### Results for crystals of four elements: densities of states at the Fermi level

For 9 crystals of four elements, the densities of states at the Fermi level were calculated with LAK, using VASP 6.6.1. The values are collected below. Before these calculations, the structures had been relaxed with PBE. The column for mean atomic mass is taken from the formula alone.

| crystal | structure | mean atomic mass (u) | DOS at the Fermi level (states/eV per atom) |
|---|---|---|---|
| SnGeSiC | R3m | 57.86 | 0.0 |
| SiGePbC | R3m | 79.98 | 0.0 |
| Co2PdPtSi4 | Pm | 66.46 | 0.1 |
| Sr2ZrVO6 | P4/mmm | 41.34 | 0.2 |
| ZrSiGeC | R3m | 50.99 | 0.3 |
| MnNiPdPt | Pmmm | 103.78 | 0.4 |
| La2ZnNiSe6 | R-3 | 87.57 | 0.5 |
| Na2In3Sn2Pb | Pmmm | 104.38 | 0.5 |
| AlRu3W3Si2 | P-62m | 104.21 | 0.6 |

Split by whether they contain germanium, the crystals give mean densities of states at the Fermi level of 0.1 states/eV per atom (the 3 that do) and 0.4 states/eV per atom (the rest). The mean atomic mass and the density of states at the Fermi level tend to go together. A higher mean atomic mass usually comes with a higher density of states at the Fermi level. SiGePbC and ZrSiGeC go the other way. Although the mean atomic mass of SiGePbC is higher (79.98 u versus 50.99 u), its density of states at the Fermi level of 0.0 states/eV per atom is lower than the 0.3 states/eV per atom found for ZrSiGeC.